# Formation energy and band gap on the k-point mesh of crystals of space group Pnma that contain lead

The table below collects the formation energy and band gap on the k-point mesh for 14 crystals of space group Pnma that contain lead, computed with PBE+U in VASP 6.6.1. A gap below 0.1 eV counts as zero. One column doesn't come from the calculations at all. The mean atomic mass follows directly from each formula. Some of these crystals exist only on paper, and calculations of this kind cannot tell whether all of them can be made.

| crystal | formation energy (eV/atom) | gap on the k-point mesh (eV) | mean atomic mass (u) |
|---|---|---|---|
| EuPdPb | -0.60 | 0.00 | 155.19 |
| KVPbO4 | -2.20 | 3.28 | 51.61 |
| KCoPbO4 | -1.36 | 0.64 | 52.75 |
| MnPbCO4 | -1.86 | 2.23 | 48.31 |
| NaVPbO4 | -2.15 | 2.44 | 49.30 |
| CrPbBO4 | -2.34 | 2.67 | 47.71 |
| GdMgPb | -0.39 | 0.00 | 129.59 |
| GdNiPb | -0.39 | 0.00 | 141.05 |
| VCrPbO4 | -2.09 | 1.54 | 53.45 |
| RbCrPbO4 | -1.83 | 1.07 | 58.38 |
| MnSiPbO4 | -2.43 | 2.96 | 50.60 |
| CoPbBO4 | -1.93 | 1.47 | 48.71 |
| RbNiPbO4 | -1.14 | 0.64 | 59.34 |
| EuMgPb | -0.46 | 0.00 | 127.82 |

The 10 crystals that contain oxygen have a mean band gap on the k-point mesh of 1.89 eV, and the rest a mean of 0.00 eV. There's a trend here: go to a higher formation energy and the band gap on the k-point mesh tends to be smaller. Take KVPbO4 and CrPbBO4, though. The formation energy of KVPbO4 is higher, -2.20 eV/atom to -2.34 eV/atom, but its band gap on the k-point mesh, at 3.28 eV, is larger than the 2.67 eV of CrPbBO4.